## Overview of sheets that contain gallium with calculated band gap, electron affinity and ionisation energy

The values in this table come from r2SCAN calculations in GPAW 26.7.0 and cover the band gap, electron affinity and ionisation energy of 6 sheets that contain gallium. A relaxation with PBE precedes these calculations and supplies the crystal structures.

| crystal | band gap (eV) | electron affinity (eV) | ionisation energy (eV) |
|---|---|---|---|
| GaGeBiSe4 | 0.7 | 4.81 | 5.55 |
| GaTe | 1.7 | 3.83 | 5.55 |
| Ga3TeSe2 | 2.2 | 3.70 | 5.86 |
| GaInS2 | 2.3 | 4.34 | 6.62 |
| GaSe | 2.3 | 3.80 | 6.11 |
| GaS | 2.8 | 3.75 | 6.55 |

The table shows a tendency for the ionisation energy to increase along with the band gap. Counter to this tendency, the ionisation energy of GaS (6.55 eV) is lower than that of GaInS2 (6.62 eV), even though the band gap of GaS is larger (2.8 eV vs 2.3 eV). The 3 crystals that contain selenium have a mean ionisation energy of 5.84 eV, the others a mean of 6.24 eV.